We now look at 7 crystals of space group R3 that contain selenium. Their bulk modulus, mean nearest-neighbour distance and transverse speed of sound, as given below, come from PET-OMat-S calculations carried out in UPET.

| crystal | bulk modulus (GPa) | mean nearest-neighbour distance (Å) | transverse speed of sound (km/s) |
|---|---|---|---|
| Pd4Se3S5 | 86 | 2.3003 | 1.399 |
| Pd4Se7S | 79 | 2.4510 | 1.375 |
| Y3Au3Se5S | 33 | 2.6677 | 1.311 |
| Ni3SeO6 | 160 | 1.9019 | 3.757 |
| Y3Au3Se4S2 | 38 | 2.6388 | 1.413 |
| Ru4Te5Se3 | 121 | 2.5919 | 2.953 |
| Fe3SeO6 | 72 | 1.9601 | 3.217 |

Crystals with a higher transverse speed of sound mostly have a smaller mean nearest-neighbour distance, although this is a tendency rather than a strict rule. Not every pair follows this. Although Y3Au3Se4S2 has a higher transverse speed of sound than Pd4Se7S (1.413 km/s against 1.375 km/s), its mean nearest-neighbour distance is larger (2.6388 Å against 2.4510 Å).